# Table of maximum atomic spin moment and gap between filled and empty levels, point defects in crystals that contain oxygen

The table lists maximum atomic spin moment and gap between filled and empty levels for 11 point defects in crystals that contain oxygen. All values were calculated with PBE in GPAW 26.7.0. Before these calculations, the structures had been relaxed with r2SCAN.

```
crystal	crystal structure	defect	max. spin moment of an atom (μB)	gap between filled and empty levels (eV)
HfGe3O8	Cmmm	6.25% N	0.33	1.19
NaNO3	R-3c	16.7% F	0.19	0.83
TaNbO5	P2/m	5% As	0.31	0.56
Y2TaNbO8	C2	Hf-doped, cell of 24 atoms	0.65	0.07
SiGeO4	C2	12.5% Al	0.15	0.04
In2O3	R-3c	25% Cd	0.11	0.00
BAsO4	I-4	As vacancy, cell of 29 atoms	0.14	0.00
Rb3TaO8	I-42m	Rb vacancy (8-fold site), cell of 23 atoms	0.07	0.00
Na3SbO4	P-43n	Sn-doped, cell of 32 atoms	0.11	0.00
Ba3Ti2O7	Fmm2	N-doped, cell of 24 atoms	0.28	0.00
ZnH2O2	–	H vacancy, sheet, cell of 34 atoms	0.24	0.00
```

Crystals with a larger gap between filled and empty levels mostly have a larger maximum atomic spin moment as well. SiGeO4 with 12.5% Al does not follow this. Its gap between filled and empty levels is larger than that of N-doped Ba3Ti2O7, 0.04 eV against 0.00 eV. Yet its maximum atomic spin moment is smaller: 0.15 μB against 0.28 μB. A further exception follows. NaNO3 with 16.7% F has a larger gap between filled and empty levels than Hf-doped Y2TaNbO8 (0.83 eV against 0.07 eV). Its maximum atomic spin moment is smaller (0.19 μB against 0.65 μB). Of the crystals in the table, 3 contain tantalum. Mean maximum atomic spin moment of this group: 0.34 μB. Mean maximum atomic spin moment of the others: 0.19 μB.